Point defects in crystals that contain palladium and their calculated maximum shift of a host atom and outward shift of the neighbours

The table summarizes the maximum shift of a host atom and outward shift of the neighbours computed for 9 point defects in crystals that contain palladium, using the PET-OMat-S method as implemented in UPET 0.3.1.

| crystal | crystal structure | defect | max. shift of a host atom (Å) | mean outward shift of neighbours (Å) |
|---|---|---|---|---|
| FePdSi4 | R-3m | Pd vacancy, cell of 23 atoms | 0.16 | -0.064 |
| NiPdSi2 | Pmn2_1 | Ni vacancy, cell of 31 atoms | 0.15 | -0.034 |
| NiPdSiGe | Pm | Ge-on-Pd antisite (site 1 of 2), cell of 32 atoms | 0.24 | 0.070 |
| PdPt | R-3m | Pd-on-Pt antisite, cell of 32 atoms | 0.00 | 0.001 |
| Al3Pd2 | C2/m | Pd vacancy, −1.5% biaxial strain in the (11-20) plane, cell of 29 atoms | 0.13 | -0.041 |
| Fe4CoNi2Pd | Amm2 | Fe-on-Pd antisite, cell of 32 atoms | 0.13 | -0.041 |
| Pd2Si | Pnma | Pd vacancy (4-fold site), cell of 23 atoms | 0.17 | -0.077 |
| YAlPd | P-62m | Pd vacancy (next to 3 Al and 6 Y), cell of 26 atoms | 0.13 | 0.020 |
| Fe12PdPt3 | I4/mmm | Pt vacancy (site 2 of 2), cell of 31 atoms | 0.09 | -0.072 |

For the crystals considered here, outward shift of the neighbours and maximum shift of a host atom vary largely independently of each other. The upper end of the maximum shift of a host atom range is occupied by the Ge-on-Pd antisite in NiPdSiGe (0.24 Å) and the lower end by the Pd-on-Pt antisite in PdPt (0.00 Å).